Table of density and volume per atom, crystals that contain indium

The table lists density and volume per atom for 13 crystals that contain indium. All values were calculated with AM05 in Quantum ESPRESSO 7.5.

| crystal | density (g/cm³) | volume per atom (Å³) |
|---|---|---|
| InRh (CsCl type) | 11.151 | 16.2 |
| GaInN2 (P-4m2) | 6.626 | 13.3 |
| Ti3InC (Pm-3m) | 6.068 | 14.8 |
| InBAsN (P3m1) | 6.043 | 14.7 |
| In2PN (P3m1) | 5.652 | 20.2 |
| AlGaIn2Se6 (P-6m2) | 5.430 | 24.5 |
| Li2InSn (Heusler) | 5.393 | 19.0 |
| ScInO3 (R-3) | 5.293 | 13.0 |
| In4SbAsP2 (P-42m) | 5.229 | 28.5 |
| In2AsP (P3m1) | 5.178 | 26.9 |
| InP (wurtzite) | 4.779 | 25.3 |
| LiInSe (P4/mmm) | 4.464 | 24.9 |
| CaIn2Si2 (P4mm) | 3.966 | 27.3 |

A larger volume per atom mostly goes with a lower density. InRh and ScInO3 break the trend. The volume per atom is larger for InRh (16.2 Å³) than for ScInO3 (13.0 Å³). The density is higher for InRh (11.151 g/cm³) than for ScInO3 (5.293 g/cm³). Mean atomic mass: 108.86 u for InRh, 41.55 u for ScInO3. This difference outweighs the larger volume per atom of InRh. So InRh is denser. Density is mean atomic mass over volume per atom. Of the crystals in the table, 4 contain phosphorus. Mean volume per atom of this group: 25.2 Å³. Mean volume per atom of the others: 18.6 Å³.